Density of states near the Fermi level and distance to the site's neighbours across point defects in crystals that contain boron

I ran r2SCAN calculations in VASP on 15 point defects in crystals that contain boron, and the table below collects their density of states near the Fermi level and distance to the site's neighbours.

| crystal | crystal structure | defect | DOS within 0.4 eV of the Fermi level (states/eV per atom) | mean distance to neighbours (Å) |
|---|---|---|---|---|
| LaB6 | Pm-3m | Zr-doped, cell of 28 atoms | 0.1 | 3.0922 |
| NbB2 | P6/mmm | W-doped, cell of 54 atoms | 0.3 | 2.4325 |
| ZrB2 | P6/mmm | C-doped, cell of 24 atoms | 0.1 | 1.7894 |
| B3PN2 | P3m1 | Ge-doped, cell of 24 atoms | 0.1 | 1.9355 |
| B13C2 | R-3m | Ga-doped, cell of 60 atoms | 0.2 | 2.0743 |
| YNi4B | P6/mmm | 25% C | 0.5 | 1.9788 |
| TaB2 | P6/mmm | 12.5% Nb | 0.3 | 2.4399 |
| YB4 | P4/mbm | Se-doped, cell of 40 atoms | 0.1 | 2.0934 |
| InBP2 | P3m1 | Zn-doped, cell of 36 atoms | 0.1 | 2.3067 |
| WB2 | P6_3/mmc | 6.25% Ta | 0.3 | 2.3597 |
| MnB2 | P6/mmm | Cu-doped, cell of 24 atoms | 0.2 | 2.3173 |
| GaB2As3 | P3m1 | 16.7% Si | 0.2 | 2.3203 |
| ScRh3B | Pm-3m | 12.5% C | 0.5 | 2.0225 |
| VB2 | P6/mmm | Mo-doped, cell of 24 atoms | 0.4 | 2.3332 |
| Mn2B | I4/mcm | P-doped, cell of 24 atoms | 1.0 | 2.2029 |

I find no clear link between the distance to the site's neighbours and the density of states near the Fermi level for these crystals. Of all entries, Zr-doped LaB6 shows the largest distance to the site's neighbours, 3.0922 Å. At the other end is C-doped ZrB2, with 1.7894 Å.